For 9 crystals that contain lead, the density, shear modulus, elastic constant C33 and elastic constant C12 were calculated with PET-MAD-S 1.6, using UPET 0.3.1, and the results are collected in the following table.

```
crystal              density (g/cm³)  shear modulus (GPa)  C33 (GPa)  C12 (GPa)
Cd2PbSe3 (P-3m1)                 7.4                   27         91      42.16
ZnPb2Te3 (I4/mmm)                7.5                   16         88      28.48
SiGe2Pb (P-4m2)                  6.0                   28         83      32.92
GeSnPb2C2 (P3m1)                 8.1                   15         77      48.32
KLiPbN2 (P-4m2)                  5.0                   16         76      32.24
CdPbAs2 (P-4m2)                  6.5                   19         65      29.80
Li2PbSbP (P4mm)                  5.3                    8         50      28.66
Rb2CdPbBr6 (P4/mmm)              4.3                   10         48       8.33
BaPbCl2F2 (R-3m)                 4.9                    8         39      37.56
```

As a rule, though with some exceptions, the crystals with a higher density are also those with a higher elastic constant C33. One departure concerns GeSnPb2C2 and Cd2PbSe3. With a density of 8.1 g/cm³, GeSnPb2C2 exceeds Cd2PbSe3 (7.4 g/cm³), while its elastic constant C33, at 77 GPa, is lower than that of Cd2PbSe3, at 91 GPa. Within this set, the highest density belongs to GeSnPb2C2 (8.1 g/cm³), while the lowest density is found for Rb2CdPbBr6 (4.3 g/cm³).